### Crystals of four elements: elastic constant C13 and mean nearest-neighbour distance

This table gives calculated elastic constant C13 and mean nearest-neighbour distance for 16 crystals of four elements. The calculations used PET-OMAD-S and were run in UPET 0.3.1.

```
crystal      structure  C13 (GPa)  mean nearest-neighbour distance (Å)
BaSrPI             R3m         18                                3.166
Pb4TeSeS2          R3m         40                                3.017
Mg3Pb3SeS5        P3m1         44                                2.739
In5SbAs2P2         R3m         32                                2.602
Al3Ga2Sb4As        R3m         28                                2.593
Ti3Ta3Si2B       P-62m        107                                2.516
Ga4SbAs2P          R3m         33                                2.441
Zn2Cd3Se2S3        R3m         41                                2.423
HfZnCu2Se4         I-4         61                                2.418
ZrZnCu2S4        I-42m         73                                2.301
ZrNbCN          P4/mmm        107                                2.237
HfTa4WC6          P3m1        227                                2.214
Hf4Ta2CN5        P-3m1        148                                2.211
Y6AlInN8         P-42m        110                                2.151
ZrZnAgC2         I-4m2         70                                2.089
Mg4SiSn3N8         R3m         63                                1.940
```

Crystals with a higher elastic constant C13 tend to have a smaller mean nearest-neighbour distance. The tendency does not hold for HfTa4WC6 and Mg4SiSn3N8. With 227 GPa, HfTa4WC6 has a higher elastic constant C13 than Mg4SiSn3N8 (63 GPa), while its mean nearest-neighbour distance, 2.214 Å, is larger than that of Mg4SiSn3N8 (1.940 Å). Of all entries, HfTa4WC6 has the highest elastic constant C13 (227 GPa) and BaSrPI the lowest elastic constant C13 (18 GPa). Crystals that contain tantalum (3 of them) average 161 GPa in elastic constant C13, against 55 GPa for the remainder.